Outward shift of the neighbours, maximum shift of a host atom and maximum gap near the Fermi level of point defects in crystals that contain antimony

Below are the outward shift of the neighbours, maximum shift of a host atom and maximum gap near the Fermi level of 12 point defects in crystals that contain antimony. The values come from r2SCAN+D3(BJ) calculations done in VASP, not from measurement.

| crystal | crystal structure | defect | mean outward shift of neighbours (Å) | max. shift of a host atom (Å) | max. gap near the Fermi level (eV) |
|---|---|---|---|---|---|
| Sb6Te8Se | Cm | Se-on-Te antisite (site 4 of 5), cell of 30 atoms | 0.0 | 0.062 | 0.33 |
| Sb6Te7Se2 | C2/m | Sb vacancy (site 2 of 2), cell of 29 atoms | 0.1 | 0.345 | 0.31 |
| Sb2Te2Se | Cm | Te vacancy (site 1 of 4), cell of 29 atoms | −0.2 | 0.621 | 0.45 |
| ScSb3Te4Se2 | Pm | Sb vacancy (site 2 of 3), cell of 29 atoms | 0.1 | 0.624 | 0.78 |
| SbAsS3 | C2/m | S-on-As antisite, cell of 30 atoms | 0.3 | 0.782 | 0.61 |
| Bi3SbTe4S2 | R3m | Te vacancy (next to 6 Bi), cell of 29 atoms | −0.1 | 0.377 | 0.47 |
| Sb4Se3S3 | Pm | S vacancy (site 2 of 6), cell of 39 atoms | −0.2 | 0.648 | 1.00 |
| BiSbTe2Se | R3m | Se vacancy (6-fold site), cell of 29 atoms | −0.1 | 0.360 | 0.57 |
| Bi2Sb2Te5Se | R3m | Bi vacancy (site 2 of 2), cell of 29 atoms | 0.0 | 0.361 | 0.55 |
| BiSb3Se6 | R3m | Sb vacancy (site 1 of 3), cell of 29 atoms | 0.0 | 0.320 | 0.38 |
| Sb8Se5S7 | Pm | Se vacancy (site 3 of 5), cell of 39 atoms | −0.2 | 0.781 | 1.12 |
| Sc2Sb4Te3Se6 | Cm | Sc vacancy (next to 6 Se), cell of 29 atoms | 0.2 | 0.665 | 0.35 |

The largest maximum shift of a host atom belongs to the S-on-As antisite in SbAsS3, at 0.782 Å. The smallest belongs to the Se-on-Te antisite in Sb6Te8Se, at 0.062 Å. The maximum shift of a host atom and the maximum gap near the Fermi level broadly follow each other in this table: where one is larger, the other is mostly larger.

An example that does not fit is the Sc vacancy in Sc2Sb4Te3Se6, whose maximum shift of a host atom (0.665 Å) is larger than that of the Se vacancy in BiSbTe2Se (0.360 Å), although its maximum gap near the Fermi level (0.35 eV) is smaller than that of the Se vacancy in BiSbTe2Se (0.57 eV). Averaged over the 4 crystals that contain sulfur, the maximum shift of a host atom is 0.647 Å. For the rest it is 0.420 Å.